The table below lists the band gap, maximum zone-centre phonon frequency without LO shift, mean nearest-neighbour distance and minimum optical phonon frequency of 6 crystals that contain boron, all calculated with LAK in VASP.

```
crystal,structure,band gap (eV),"max. phonon at Γ, no LO shift (cm⁻¹)",mean nearest-neighbour distance (Å),min. optical phonon at Γ (cm⁻¹)
B2SbP,R3m,0.8,765.81,2.0471,164.7
TaB2,P6/mmm,0.0,797.18,2.0108,402.4
BAs,wurtzite,1.7,708.44,2.0858,147.4
BaB6,Pm-3m,0.3,1117.16,1.9745,189.1
B2SbAs,P-4m2,1.3,676.74,2.1723,168.6
BN,wurtzite,6.3,1149.72,1.5677,492.7
```

The minimum optical phonon frequency does not follow the band gap in any recognisable pattern across this set. Looking at the band gap, the values span from 0.0 eV for TaB2 to 6.3 eV for BN.